**Calculated minimum optical phonon frequency, formation energy, maximum zone-centre phonon frequency without LO shift and lattice parameter a of crystals of space group C222 that contain gold**

Below are the minimum optical phonon frequency, formation energy, maximum zone-centre phonon frequency without LO shift and lattice parameter a of 10 crystals of space group C222 that contain gold. The values are results of MACE-MPA-0 calculations carried out with MACE.

```
crystal,min. optical phonon at Γ (cm⁻¹),formation energy (eV/atom),"max. phonon at Γ, no LO shift (cm⁻¹)",a (Å)
NiAuSn8,34.15,-0.091,159.17,6.552
TiAl8Au3,-47.87,-0.153,314.85,5.466
AuPdSn4Sb4,19.51,-0.090,117.59,6.556
AuPdSn8,27.56,-0.162,137.61,6.610
In8AuPd,35.15,-0.167,141.38,6.466
AuPdBi4Sb4,15.98,-0.034,113.25,6.618
In8NiAu,38.62,-0.079,152.43,6.422
CuAuSn8,19.41,-0.023,130.44,6.583
In4AuPdSb4,24.65,-0.125,124.09,6.525
CoAuSn8,39.75,-0.071,178.45,6.528
```

A higher maximum zone-centre phonon frequency without LO shift usually goes together with a smaller lattice parameter a in this table. The trend is broken by NiAuSn8 and In8AuPd. With 159.17 cm⁻¹, NiAuSn8 has a higher maximum zone-centre phonon frequency without LO shift than In8AuPd with 141.38 cm⁻¹, but the lattice parameter a of NiAuSn8 (6.552 Å) is larger than that of In8AuPd (6.466 Å). Of all crystals in the table, AuPdBi4Sb4 has the largest lattice parameter a, at 6.618 Å. TiAl8Au3 has the smallest, at 5.466 Å.

Negative entries in the phonon table represent imaginary frequencies, which show that the structure is not stable in the form given.